The elastic constant C44 and formation energy of crystals that contain carbon

The table covers 11 crystals that contain carbon. For each one it lists the elastic constant C44 and formation energy, as calculated in UPET 0.3.1 with PET-OMAD-S.

| crystal | structure | C44 (GPa) | formation energy (eV/atom) |
|---|---|---|---|
| Li2BC2 | I4/mmm | 6.6 | 0.770 |
| Zr3HfWC5 | R3m | 193.6 | −0.773 |
| Ta3VMoC5 | R3m | 200.7 | −0.485 |
| Ge2SnC | P-6m2 | 46.2 | 0.446 |
| NbAlC2 | P6_3mc | 60.4 | 0.122 |
| AlCN2 | P6_3/mmc | 153.0 | −0.258 |
| HfTaNb2C4 | I-4m2 | 113.3 | −0.764 |
| Nb2Ge2SnC | I-4m2 | 29.8 | 0.235 |
| ZrSiC2 | R3m | 23.8 | 0.045 |
| Ti2VCN2 | I4/mmm | 143.3 | −1.466 |
| Hf2Ti2CN | I-4m2 | 89.2 | −1.010 |

Here formation energy and elastic constant C44 tend to go in opposite directions: where the formation energy is higher, the elastic constant C44 is mostly lower. A counterexample is Ta3VMoC5, which has a higher formation energy than Ti2VCN2 (−0.485 eV/atom against −1.466 eV/atom) and still an elastic constant C44 that is higher (200.7 GPa against 143.3 GPa). Averaged over the 3 crystals that contain nitrogen, the formation energy is −0.911 eV/atom, compared with −0.051 eV/atom for the remaining ones. Take Zr3HfWC5 and HfTaNb2C4. Their formation energies are close, −0.773 eV/atom and −0.764 eV/atom, while their elastic constants C44 are clearly apart, 193.6 GPa and 113.3 GPa.